Below are calculated values of the formation energy and maximum atomic spin moment for 13 crystals that contain iron. The method throughout was r2SCAN, run in VASP. No calculation was needed for the mean atomic mass, which is fixed by the formula.

```
crystal      structure  formation energy (eV/atom)  max. spin moment of an atom (μB)  mean atomic mass (u)
NbFeO4            P2/c                       -2.43                               4.1                 35.46
Fe2TeO6       P4_2/mnm                       -1.44                               4.2                 37.25
Fe3TeO6             R3                       -1.33                               3.9                 39.11
SrHfFe2O6           R3                       -2.64                               4.0                 47.38
CrAl2FeCo4        R-3m                       -0.31                               2.9                 49.69
Mn4Fe8CoNi3       I4mm                       -0.06                               3.4                 56.35
FeCo3Ni            R3m                       -0.01                               2.8                 58.27
FeCo8Ni3         P-31m                       -0.02                               2.8                 58.62
AlInFe2Co4      P4/nmm                       -0.19                               3.0                 61.15
Al8FeRuOs2          Pm                       -0.49                               1.6                 62.77
NaFeBr4         P4/mmm                       -0.93                               3.8                 66.41
FePd         CsCl type                       -0.02                               3.3                 81.13
LaFeCo            Imma                        0.11                               2.7                 84.56
```

- The maximum atomic spin moment is largest for Fe2TeO6 (4.2 μB) and smallest for Al8FeRuOs2 (1.6 μB).
- By and large, the formation energy falls as the maximum atomic spin moment rises. Crystals whose maximum atomic spin moment is larger tend to have a formation energy that is lower.
- Compare FePd and Al8FeRuOs2. Although FePd has the larger maximum atomic spin moment (3.3 μB, with 1.6 μB for Al8FeRuOs2), its formation energy is higher, at -0.02 eV/atom against -0.49 eV/atom.
- The 4 crystals that contain oxygen have a mean maximum atomic spin moment of 4.0 μB, against 2.9 μB for the others.